**Crystals of 5 elements compared by longitudinal speed of sound and Poisson's ratio**

I run MACE-MPA-0 calculations in MACE for 6 crystals of 5 elements, and the table shows the resulting longitudinal speed of sound and Poisson's ratio. No calculation goes into the mean atomic mass. The formula fixes it.

| crystal | structure | longitudinal speed of sound (km/s) | mean atomic mass (u) | Poisson's ratio |
|---|---|---|---|---|
| Mg2CdHgTe3S | Pmm2 | 3.4 | 97.06 | 0.33 |
| GaIn3SbAs2P | Pm | 4.0 | 89.60 | 0.31 |
| Ga3InSbAs2P | Pm | 4.2 | 78.32 | 0.29 |
| Na2Li2Ta3NbO12 | R3 | 5.4 | 44.38 | 0.24 |
| ScAlGaBiO6 | R3 | 5.9 | 44.66 | 0.29 |
| HfSiGe2Sn4O16 | Fmmm | 6.9 | 45.11 | 0.28 |

On the whole, the Poisson's ratio rises with the mean atomic mass: where the mean atomic mass is higher, the Poisson's ratio tends to be higher too. Against this tendency, HfSiGe2Sn4O16 has a higher mean atomic mass than ScAlGaBiO6 (45.11 u against 44.66 u) and yet a lower Poisson's ratio (0.28 against 0.29).